## A table of band gap, maximum zone-centre phonon frequency without LO shift and minimum optical phonon frequency for crystals that contain nitrogen

In this example we consider 10 crystals that contain nitrogen. For each of them the band gap, maximum zone-centre phonon frequency without LO shift and minimum optical phonon frequency were calculated at the PBEsol level using VASP, and the results are collected in the following table.

```
crystal,structure,band gap (eV),"max. phonon at Γ, no LO shift (cm⁻¹)",min. optical phonon at Γ (cm⁻¹)
GaAl3N4,I-42m,3.273,711,256
Zr2HfN3,I4/mmm,0.000,520,146
MgGeAsN,P3m1,0.864,681,123
YAl2GaN4,Pm,2.068,731,118
YSc2InN4,I4/mmm,0.598,538,116
TaMoN2,P3m1,0.000,714,92
MgGeBiN,P3m1,0.000,622,84
In4AsN3,P-43m,0.000,465,81
LaCN2Cl,P2_1/m,3.320,2068,76
AlIn3As3N,P3m1,0.000,678,30
```

In most cases, a crystal whose band gap is larger also has a maximum zone-centre phonon frequency without LO shift that is higher. The trend does not hold for YSc2InN4 and TaMoN2. Although the band gap of YSc2InN4 is larger (0.598 eV compared with 0.000 eV), its maximum zone-centre phonon frequency without LO shift of 538 cm⁻¹ is lower than the 714 cm⁻¹ of TaMoN2. Although GaAl3N4 and LaCN2Cl have almost equal band gap, 3.273 eV and 3.320 eV, their values of maximum zone-centre phonon frequency without LO shift are clearly different, 711 cm⁻¹ and 2068 cm⁻¹. Measured band gaps are usually larger than those calculated with PBEsol.